The table below lists the formation energy and net spin moment per atom of 10 crystals of four elements, calculated with LDA in GPAW. No calculation is needed for the mean atomic mass, which is determined by the formula.

| crystal | formation energy (eV/atom) | net moment per atom (μB) | mean atomic mass (u) |
|---|---|---|---|
| MnCoC2O6 (R-3) | -1.403 | 0.753 | 23.39 |
| Zn2Co4AgAu (P2/m) | 0.187 | 0.686 | 83.92 |
| Zn2Co4AgAu (P2_1/m) | 0.187 | 0.681 | 83.92 |
| CaTaCo5Ni5 (Cmm2) | 0.044 | 0.588 | 67.43 |
| Y2MnNiO6 (P-6m2) | -2.678 | 0.373 | 38.74 |
| Ba2TaFeO6 (P4/mmm) | -2.905 | 0.334 | 60.74 |
| Ca2TiMnO6 (P4/mmm) | -2.998 | 0.298 | 27.90 |
| TiCrPb2O6 (P4/mmm) | -2.204 | 0.197 | 61.03 |
| SrCaVO4 (I4mm) | -3.137 | 0.113 | 34.66 |
| Ba2TaRuO6 (Fm-3m) | -2.855 | 0.078 | 65.27 |

Among these crystals, the largest net spin moment per atom belongs to MnCoC2O6, at 0.753 μB, and the smallest to Ba2TaRuO6, at 0.078 μB. In general, a larger net spin moment per atom goes with a higher formation energy in this table, though not in every case. Compared with Zn2Co4AgAu (P2_1/m), MnCoC2O6 has the larger net spin moment per atom (0.753 μB against 0.681 μB), but its formation energy, -1.403 eV/atom, is lower than the 0.187 eV/atom of Zn2Co4AgAu (P2_1/m). Taking only the 4 crystals that contain cobalt, the mean net spin moment per atom comes to 0.677 μB. The remaining crystals give 0.232 μB.